Crystals that contain sulfur and their calculated band gap and volume per atom

In this exercise we examine 7 crystals that contain sulfur. The table reports their band gap and volume per atom, each calculated with PBEsol+D3(BJ) as implemented in VASP.

| crystal | structure | band gap (eV) | volume per atom (Å³) |
|---|---|---|---|
| NaHS | Pbcm | 3.190 | 15.4 |
| MgS | rock salt | 2.809 | 16.7 |
| ZnS | wurtzite | 2.276 | 18.7 |
| ZnCu2SnSe3S | Cm | 0.000 | 21.2 |
| SnS2 | CdI2 type | 0.989 | 21.2 |
| Mg2ZnCdSeS3 | Cm | 2.076 | 22.3 |
| LaS | rock salt | 0.000 | 23.6 |

In most cases, the crystals whose band gap is larger are those whose volume per atom is smaller. Consider, as a counterexample, Mg2ZnCdSeS3 and ZnCu2SnSe3S. The band gap is 2.076 eV for Mg2ZnCdSeS3 and 0.000 eV for ZnCu2SnSe3S, whereas the volume per atom is 22.3 Å³ and 21.2 Å³, so the volume per atom of Mg2ZnCdSeS3 is larger despite its larger band gap.